### Calculated volume per atom and lattice parameter b of crystals of space group Ibam

The following table gives the volume per atom and lattice parameter b of 12 crystals of space group Ibam, as calculated with PET-MAD-S 1.6 in UPET.

```
crystal    volume per atom (Å³)   b (Å)
Cs2SnAs2                   40.7  14.918
Ba2ZnBi2                   38.1  14.527
Ba2ZnSb2                   35.8  14.213
Ba2I2O                     36.3  14.109
Rb2SnAs2                   37.0  14.100
Sr2ZnBi2                   33.7  13.843
La2NCl3                    24.5  13.818
Ba2SI2                     44.4  13.515
K2SnAs2                    34.1  13.511
Ca2ZnBi2                   29.9  13.271
Na2SnAs2                   28.0  11.254
K2CdAu4S4                  25.1  10.615
```

The volume per atom was largest for Ba2SI2, at 44.4 Å³, and smallest for La2NCl3, at 24.5 Å³. Crystals with a larger volume per atom generally also had a larger lattice parameter b. This did not hold for Ba2SI2 and Ba2ZnSb2. The volume per atom of Ba2SI2, 44.4 Å³, exceeded that of Ba2ZnSb2, 35.8 Å³, but the lattice parameter b of Ba2SI2 was smaller, at 13.515 Å against 14.213 Å.